Volume per atom, formation energy and net spin moment per atom, crystals that contain gadolinium

Table lists 8 crystals that contain gadolinium with volume per atom, formation energy and net spin moment per atom, calculated with PBE+U in VASP. Note on mean atomic mass: derived from the formula only.

| crystal | volume per atom (Å³) | formation energy (eV/atom) | net moment per atom (μB) | mean atomic mass (u) |
|---|---|---|---|---|
| GdNi8P5 (Pmmn) | 12.5 | -0.648 | 0.511 | 55.8 |
| Gd2Ir5B4 (Pbam) | 13.5 | -0.454 | 1.276 | 119.9 |
| GdCo4As2 (P4_2/mnm) | 14.1 | -0.473 | 0.633 | 77.5 |
| Gd2Pd7P4 (Pmn2_1) | 16.9 | -0.848 | 1.098 | 91.0 |
| Gd2Al12Pt (P4/nbm) | 19.5 | -0.373 | 0.000 | 55.6 |
| Gd3Pt4Ge6 (P2_1/m) | 19.7 | -0.867 | 0.000 | 129.8 |
| Gd2Zn2P3 (C2/m) | 19.9 | -0.874 | 2.118 | 76.9 |
| Rb2NaGdCl6 (Fm-3m) | 32.0 | -2.483 | 0.700 | 56.4 |

In most rows a higher formation energy goes with a smaller volume per atom. Exception: Gd2Al12Pt has the higher formation energy (-0.373 eV/atom vs -0.648 eV/atom for GdNi8P5), but its volume per atom is larger (19.5 Å³ vs 12.5 Å³). The largest volume per atom belongs to Rb2NaGdCl6 (32.0 Å³) and the smallest to GdNi8P5 (12.5 Å³).